Density, band gap and volume per atom of crystals that contain arsenic

For this table we took 9 crystals that contain arsenic and ran PBEsol calculations in VASP 6.6.1 to get their density, band gap and volume per atom. We did not compute the mean atomic mass. We just read it off the chemical formula.

```
crystal      structure  density (g/cm³)  band gap (eV)  volume per atom (Å³)  mean atomic mass (u)
B3AsP2          Cmc2_1              3.8           0.88                12.209                    28
TaAsO5            C2/c              5.8           3.46                13.841                    48
Os6GeAs           R-3m             18.5           0.00                14.479                   161
TaAsO           P2_1/c              9.9           0.00                15.216                    91
Zn5CdAs4         P-42m              5.9           0.00                20.872                    74
Ga6SbAsP4           Pm              4.7           0.44                21.760                    62
Al3As2P           Imm2              3.3           1.31                22.063                    44
GaIn3As2P2          Pm              5.1           0.00                25.404                    78
ScGa2In3As6         Cm              5.2           0.18                26.267                    82
```

As a tendency rather than a strict rule, the crystals with the higher mean atomic masses had the smaller band gaps. An exception we marked was TaAsO5. Its mean atomic mass of 48 u was higher than the 28 u of B3AsP2, but its band gap of 3.46 eV came out larger than the 0.88 eV of B3AsP2.